## Computed values of electron affinity and ionisation energy: sheets that contain selenium

Calculations with HSE06@PBE in GPAW gave the electron affinity and ionisation energy shown here for 16 sheets that contain selenium. Lattice parameters and atomic positions come from an earlier relaxation with rev-vdW-DF2.

| crystal | form | electron affinity (eV) | ionisation energy (eV) |
|---|---|---|---|
| PdSeO3 | 2 layers | 3.77 | 6.298 |
| ZrSe2 | 4 layers | 4.83 | 5.970 |
| PtSnSe2S2 | 2 layers | 4.64 | 5.959 |
| Ge2Sb2Se5 | single layer | 4.54 | 5.419 |
| MoSe2 | 2 layers | 3.59 | 5.319 |
| Sb2Se3 | 2 layers | 4.06 | 5.308 |
| MoTeSe | single layer | 3.50 | 5.098 |
| WSe2 | 3 layers | 3.45 | 5.092 |
| Sb4Te5Se | single layer | 4.11 | 5.066 |
| Sb4Te3Se3 | 2 layers | 4.46 | 5.009 |
| GeSnSe2 | 4 layers | 3.89 | 4.900 |
| PbSe | 2 layers | 3.22 | 4.783 |
| GeSe | single layer | 3.14 | 4.730 |
| SnSe | 3 layers | 3.44 | 4.638 |
| Sn2SeS | 2 layers | 3.44 | 4.531 |
| Sn4SeS3 | single layer | 3.07 | 4.473 |

Across the table, the electron affinity ranges from 3.07 eV for Sn4SeS3 to 4.83 eV for ZrSe2. Crystals with a larger electron affinity tend to have a higher ionisation energy. The tendency does not hold in every case. Compare Sb4Te3Se3 and MoSe2: the former has the larger electron affinity (4.46 eV against 3.59 eV), but its ionisation energy is lower (5.009 eV against 5.319 eV). A further exception is Ge2Sb2Se5: its electron affinity is larger than that of PdSeO3 (4.54 eV against 3.77 eV), yet its ionisation energy is lower (5.419 eV against 6.298 eV). Among the 4 crystals that contain antimony, the electron affinity averages 4.29 eV. The other crystals average 3.67 eV.